**Crystals that contain scandium: formation energy and electron–phonon coupling constant**

In this example, 12 crystals that contain scandium are compared. Their formation energy and electron–phonon coupling constant were calculated with r2SCAN, using the unnamed code.

| crystal | structure | formation energy (eV/atom) | electron–phonon coupling λ |
|---|---|---|---|
| ScPdSi | P-62m | -1.018 | 0.463 |
| Sc3GaO | Pm-3m | -1.663 | 0.370 |
| Sc3InO | Pm-3m | -1.635 | 0.344 |
| ScHfSn | P4/nmm | -0.570 | 0.257 |
| Sc2AlSi2 | Immm | -0.744 | 0.336 |
| ScB2 | P6/mmm | -0.916 | 0.319 |
| ScHfSb | P4/nmm | -0.767 | 0.416 |
| Sc3AlN | Pm-3m | -1.221 | 0.190 |
| ScAl2 | cubic Laves | -0.547 | 0.257 |
| ScPd3 | Cu3Au type | -0.884 | 0.256 |
| MgScCu2 | Heusler | -0.208 | 0.382 |
| Sc3Al3Ga2Ir | P-62m | -0.888 | 0.240 |

From these values, no clear connection between electron–phonon coupling constant and formation energy can be drawn.